## The energy above the bulk and minimum direct gap of sheets that contain hafnium

The table below holds 7 sheets that contain hafnium. Its columns give the energy above the bulk and minimum direct gap. The values come from calculations with r2SCAN+D3(BJ) in GPAW.

| crystal | form | energy above the bulk (J/m²) | minimum direct gap (eV) |
|---|---|---|---|
| Hf4TiSe10 | single layer | 0.350 | 0.433 |
| HfPt3Se5S3 | 2 layers | 0.402 | 0.982 |
| ZrHfSe2S2 | 2 layers | 0.346 | 1.003 |
| Hf4Se3S5 | single layer | 0.319 | 1.280 |
| HfSnS4 | 2 layers | 0.306 | 1.388 |
| Hf2Sn2Se5S3 | 2 layers | 0.328 | 1.578 |
| HfSn2S6 | single layer | 0.287 | 1.903 |

Look at the minimum direct gap and the energy above the bulk side by side. Where the minimum direct gap is larger, the energy above the bulk is mostly lower. HfPt3Se5S3 and Hf4TiSe10 do not fit the tendency. HfPt3Se5S3 has a larger minimum direct gap (0.982 eV, against 0.433 eV for Hf4TiSe10). Its energy above the bulk is higher all the same (0.402 J/m², against 0.350 J/m²). The range of the minimum direct gap runs from 0.433 eV for Hf4TiSe10 to 1.903 eV for HfSn2S6.